The lattice parameter a and lattice parameter b shown here for 9 crystals of space group Fmmm that contain rhodium come from PBE calculations run in VASP.

| crystal | a (Å) | b (Å) |
|---|---|---|
| La2Ni2Rh3C4 | 5.235 | 10.369 |
| Ca2Cr2Rh3C4 | 5.292 | 9.868 |
| Dy5Fe2Rh12C10 | 5.304 | 9.080 |
| Fe2Hg5Rh2 | 5.533 | 9.327 |
| In2Fe2Rh2Pb3 | 5.632 | 9.564 |
| Sr5Co4Rh10Si10 | 5.675 | 10.004 |
| Co2Rh2Pb5 | 5.689 | 9.734 |
| FeRh3Pb5 | 5.722 | 10.025 |
| CrRh3Sn2Pb3 | 5.820 | 9.741 |

La2Ni2Rh3C4 comes out on top for lattice parameter b with 10.369 Å, while Dy5Fe2Rh12C10 sits at the bottom with 9.080 Å. There is no clear connection between the lattice parameter b and the lattice parameter a for these crystals. On average, the lattice parameter b is 9.499 Å for the 4 crystals that contain iron and 9.943 Å for the rest.